# A table of electron affinity, band gap and ionisation energy for films with (010) faces

Using CP2K with PBE+D3(BJ), I calculated the electron affinity, band gap and ionisation energy of 7 films with (010) faces, and these are the values. The calculations start from structures previously relaxed with PBEsol.

| crystal | crystal structure | film | electron affinity (eV) | band gap (eV) | ionisation energy (eV) |
|---|---|---|---|---|---|
| MgZn3O4(010) | Cm | 4.9 Å | 3.95 | 1.9 | 5.9 |
| Zn2SeS(010) | Pmc2_1 | 13.4 Å | 3.87 | 1.8 | 5.6 |
| Al2GaInN4(010) | Cm | 8.1 Å | 3.98 | 1.5 | 5.5 |
| Ga3AsP2(010) | Cm | 5.8 Å | 4.95 | 0.4 | 5.3 |
| SiGe3Sn2(010) | Cm | 4.2 Å, H-capped | 3.13 | 1.9 | 5.0 |
| InTe(010) | C2/m | 8.9 Å | 4.40 | 0.5 | 4.9 |
| AlBPN(010) | Cm | 7.7 Å | 4.05 | 0.4 | 4.5 |

With an electron affinity of 3.98 eV for Al2GaInN4(010) and 4.05 eV for AlBPN(010), the two are close, yet the band gap differs clearly: 1.5 eV against 0.4 eV. Crystals with a larger electron affinity mostly have a smaller band gap. This does not hold for MgZn3O4(010) and Zn2SeS(010). With 3.95 eV against 3.87 eV, MgZn3O4(010) has the larger electron affinity, yet its band gap is larger: 1.9 eV against 1.8 eV.